Each row of the table belongs to one of 9 crystals of space group R-3m and shows its elastic constant C44, minimum optical phonon frequency and volume per atom, as UPET 0.3.1 calculates them with PET-MAD-S 1.6.

```
crystal     C44 (GPa)  min. optical phonon at Γ (cm⁻¹)  volume per atom (Å³)
Bi4TeSe3           25                            36.74                 29.41
Mg4AlSb            29                            78.48                 24.97
AlGaAu             24                            46.46                 18.53
ZrZn2AuPd4         12                            40.87                 15.81
HfZn2AuPd4         15                            43.21                 15.67
ZrNb4C2N3         156                            85.33                 11.36
HfNb4C2N3         161                            84.14                 11.23
HfNb3N4           164                          -113.98                 11.01
TiNb4C2N3         158                            90.32                 10.83
```

In most cases, a crystal with a higher elastic constant C44 shows a smaller volume per atom. The tendency does not hold for Bi4TeSe3 and ZrZn2AuPd4. Although Bi4TeSe3 has a higher elastic constant C44 (25 GPa against 12 GPa), its volume per atom is larger than that of ZrZn2AuPd4 (29.41 Å³ against 15.81 Å³). Another exception comes from Mg4AlSb and HfZn2AuPd4. The elastic constant C44 of Mg4AlSb is higher (29 GPa versus 15 GPa), yet Mg4AlSb has a larger volume per atom than HfZn2AuPd4, with 24.97 Å³ compared with 15.67 Å³. If we average over the 4 crystals that contain niobium, we obtain an elastic constant C44 of 160 GPa. The remaining crystals give 21 GPa. When one element moves down its group and the rest stays the same, the elastic constant C44 changes direction along the way: TiNb4C2N3 158 GPa, ZrNb4C2N3 156 GPa, HfNb4C2N3 161 GPa. We write imaginary phonon frequencies as negative values in the table. When one appears, the structure is not stable in the form shown.